Results for crystals of space group P-43m: band gap and effective electron mass

With VASP 6.6.1, the band gap and effective electron mass were computed at the r2SCAN level for 9 crystals of space group P-43m, which are collected in the following table.

<table>
<tr><th>crystal</th><th>band gap (eV)</th><th>electron mass (mₑ)</th></tr>
<tr><td>Na5Ag3Se4</td><td>1.01</td><td>0.1</td></tr>
<tr><td>MgMn3Te4</td><td>1.16</td><td>2.4</td></tr>
<tr><td>GaAl3As4</td><td>1.51</td><td>0.2</td></tr>
<tr><td>Na3CaYSe4</td><td>3.09</td><td>0.5</td></tr>
<tr><td>Ca4H7F</td><td>1.55</td><td>0.6</td></tr>
<tr><td>MgBe3Se4</td><td>3.25</td><td>0.4</td></tr>
<tr><td>VCu3Se4</td><td>0.99</td><td>1.6</td></tr>
<tr><td>Zn4TeSe3</td><td>1.57</td><td>0.1</td></tr>
<tr><td>Mg4TeSe3</td><td>2.69</td><td>0.3</td></tr>
</table>

Of all entries, MgBe3Se4 has the largest band gap, at 3.25 eV, and VCu3Se4 the smallest, at 0.99 eV. When the crystals are ordered by effective electron mass, the values of the band gap show no clear trend.